## Calculated lattice parameter a, isotopically pure lattice thermal conductivity at 300 K and density of crystals with the antifluorite structure

Listed here are lattice parameter a, isotopically pure lattice thermal conductivity at 300 K and density for 14 crystals with the antifluorite structure. They were obtained from calculations with UPET 0.3.1 at the PET-MAD-S 1.6 level.

| crystal | a (Å) | lattice thermal conductivity at 300 K, single isotopes (W/(m K)) | density (g/cm³) |
|---|---|---|---|
| Sr2Si | 7.60 | 7 | 3.1 |
| Li2O | 4.57 | 28 | 2.1 |
| Ca2Si | 7.15 | 9 | 2.0 |
| Rb2Te | 8.52 | 2 | 3.2 |
| Li2Se | 5.98 | 12 | 2.9 |
| Na2Se | 6.78 | 5 | 2.7 |
| Na2Te | 7.27 | 4 | 3.0 |
| Na2O | 5.49 | 10 | 2.5 |
| Rb2Se | 8.04 | 2 | 3.2 |
| K2S | 7.39 | 4 | 1.8 |
| Na2S | 6.51 | 7 | 1.9 |
| Li2Te | 6.50 | 10 | 3.4 |
| Li2S | 5.69 | 15 | 1.7 |
| Mg2Si | 6.33 | 12 | 2.0 |

The lattice parameter a and the isotopically pure lattice thermal conductivity at 300 K broadly move in opposite directions: a larger lattice parameter a usually comes with a lower isotopically pure lattice thermal conductivity at 300 K. A counterexample is Sr2Si against Na2Te: its lattice parameter a is larger (7.60 Å against 7.27 Å), but its isotopically pure lattice thermal conductivity at 300 K of 7 W/(m K) is higher than the 4 W/(m K) of Na2Te. A mean isotopically pure lattice thermal conductivity at 300 K of 16 W/(m K) is found for the 4 crystals that contain lithium, and one of 6 W/(m K) for the rest.